# Calculated outward shift of the neighbours and defect formation energy of point defects in crystals that contain chlorine

Here you will find 13 point defects in crystals that contain chlorine with their outward shift of the neighbours and defect formation energy, each value calculated using PBE+D3(BJ) as implemented in VASP 6.6.1.

```
crystal,crystal structure,defect,mean outward shift of neighbours (Å),defect formation energy (eV)
Ti2BrN2Cl,R3m,"Ti vacancy (site 2 of 2), cell of 23 atoms",0.152,10.378
ZrPCl,P3m1,"Cl vacancy, +0.8% biaxial strain in the (0001) plane, cell of 26 atoms",0.095,3.978
ZrTiBr3Cl3,P31m,"Cl vacancy, cell of 23 atoms",0.226,3.793
HfCl4,P2/c,"Cl vacancy (1-fold site), cell of 29 atoms",0.657,3.651
HfTiN2Cl2,Pmm2,"N vacancy (site 1 of 2), cell of 23 atoms",0.084,2.954
Zn2NCl,P3m1,"Cl vacancy, +2% biaxial strain in the (0001) plane, cell of 35 atoms",-0.418,2.772
WMoP2Cl2,P3m1,"P vacancy (next to 3 Mo), cell of 23 atoms",-0.004,2.549
MgCl2,R-3m,"Mg vacancy, +2% biaxial strain in the (0001) plane, cell of 35 atoms",0.022,1.975
ZrCl3,P6_3/mcm,"Cl vacancy, cell of 23 atoms",0.070,1.855
BiTeCl,P6_3mc,"Bi-on-Te antisite, −1% biaxial strain in the (0001) plane, cell of 24 atoms",-0.028,1.405
NbS2Cl2,C2/m,"S vacancy (site 2 of 2), cell of 29 atoms",-0.865,0.848
Ag4I3Cl,P3m1,"Ag vacancy (site 1 of 4), cell of 31 atoms",-0.123,0.680
Cd2I3Cl,R-3m,"Cl-on-I antisite, cell of 24 atoms",-0.042,-0.438
```

- At 10.378 eV, the Ti vacancy in Ti2BrN2Cl tops the table in defect formation energy, while the Cl-on-I antisite in Cd2I3Cl sits at the bottom with -0.438 eV.
- The outward shift of the neighbours mostly follows the defect formation energy. Crystals whose defect formation energy is higher generally show a larger outward shift of the neighbours.
- The trend does not hold for the Cl vacancy in Zn2NCl compared with the Cl vacancy in ZrCl3. Although the Cl vacancy in Zn2NCl has the higher defect formation energy, 2.772 eV against 1.855 eV, its outward shift of the neighbours of -0.418 Å is smaller than the 0.070 Å of the Cl vacancy in ZrCl3.

All defects here carry no charge. Their energies refer to atoms exchanged with the pure elements.